Let me start with what is in the table: 7 point defects in crystals that contain arsenic and their distance to the site's neighbours and change in volume per atom, each value from a CP2K calculation with PBE.

```
crystal   crystal structure                     defect  mean distance to neighbours (Å)  change in volume (%)
GaAs               wurtzite                      25% C                            2.171                −13.46
TiCdAsP                 R3m                    12.5% O                            2.548                 −0.84
Al2SbAs               P-4m2  S-doped, cell of 32 atoms                            2.522                 −0.30
TaNbAsP                  Cm                   16.7% Si                            2.576                  0.46
Ga4AsPN2               P3m1                   6.25% Cd                            2.319                  1.10
In2SbAs                 R3m                     25% Se                            2.804                  2.18
Ga2AsN                  R3m                   14.3% Te                            2.616                  3.08
```

If we look down the change in volume per atom column, Ga2AsN with 14.3% Te has the largest change in volume per atom, 3.08 %, while GaAs with 25% C has the smallest change in volume per atom, −13.46 %. Broadly, crystals with a larger distance to the site's neighbours also have a larger change in volume per atom, though not every pair follows this. Not every pair fits. With 2.548 Å, TiCdAsP with 12.5% O has a larger distance to the site's neighbours than Ga4AsPN2 with 6.25% Cd (2.319 Å), and still its change in volume per atom of −0.84 % is smaller than that of Ga4AsPN2 with 6.25% Cd, 1.10 %.